For 7 crystals of two elements, the volume per atom and minimum optical phonon frequency were calculated with LDA using GPAW 26.7.0. The values are given below.

| crystal | structure | volume per atom (Å³) | min. optical phonon at Γ (cm⁻¹) |
|---|---|---|---|
| ReSi | P2_13 | 13.3 | 129.90 |
| TiAl | P4/mmm | 15.3 | 274.25 |
| NaAg2 | cubic Laves | 19.2 | 64.67 |
| Zr2Au | I4/mmm | 19.9 | 95.24 |
| InAg | P6/mmm | 21.3 | 45.10 |
| SiGe3 | P-3m1 | 21.6 | 50.25 |
| ZnTe | wurtzite | 26.6 | 40.83 |

The smallest volume per atom is obtained for ReSi (13.3 Å³) and the largest volume per atom for ZnTe (26.6 Å³). Where a crystal has a larger volume per atom than another, its minimum optical phonon frequency is in most cases lower. An exception is found for TiAl and ReSi: TiAl has the larger volume per atom of the two (15.3 Å³ against 13.3 Å³), yet its minimum optical phonon frequency is higher (274.25 cm⁻¹ against 129.90 cm⁻¹).